Consider the 15 crystals of three elements in the table below, whose bulk modulus, maximum zone-centre phonon frequency without LO shift and mean nearest-neighbour distance have been obtained from PBEsol calculations run in GPAW.

| crystal | bulk modulus (GPa) | max. phonon at Γ, no LO shift (cm⁻¹) | mean nearest-neighbour distance (Å) |
|---|---|---|---|
| NaBS2 (P2_1/c) | 19.1 | 945 | 2.0445 |
| K2PtF4 (P4/mmm) | 23.1 | 535 | 2.2001 |
| Hg2TeSe (P-4m2) | 46.1 | 150 | 2.7155 |
| Ba2HF3 (R3m) | 52.8 | 804 | 2.6699 |
| Pt3Se4S2 (C2/m) | 53.6 | 312 | 2.4476 |
| Al2GeSe (I-42d) | 60.4 | 387 | 2.4646 |
| Y2PF3 (Cmmm) | 66.8 | 513 | 2.2489 |
| MgZnSe2 (R-3m) | 73.4 | 270 | 2.6628 |
| CrPtSb2 (P-3m1) | 101.9 | 243 | 2.7329 |
| TiAl2Cu (P3m1) | 106.4 | 323 | 2.6639 |
| SrCa3O4 (C2/m) | 110.3 | 467 | 2.3869 |
| VFeSb (half-Heusler) | 178.7 | 287 | 2.4799 |
| B2PN (R3m) | 223.3 | 989 | 1.6836 |
| TiTaW2 (Pmmm) | 235.0 | 284 | 2.7452 |
| Zr3HfN4 (P4/mmm) | 275.6 | 528 | 2.2557 |

The mean nearest-neighbour distance and the maximum zone-centre phonon frequency without LO shift tend to move in opposite directions: where the mean nearest-neighbour distance is larger, the maximum zone-centre phonon frequency without LO shift is usually lower. A case that runs against it is Ba2HF3, whose mean nearest-neighbour distance of 2.6699 Å exceeds the 2.4476 Å of Pt3Se4S2, while its maximum zone-centre phonon frequency without LO shift of 804 cm⁻¹ is higher than the value for Pt3Se4S2, 312 cm⁻¹. Among the crystals, 4 contain selenium. Their mean maximum zone-centre phonon frequency without LO shift is 280 cm⁻¹, against 538 cm⁻¹ for the others.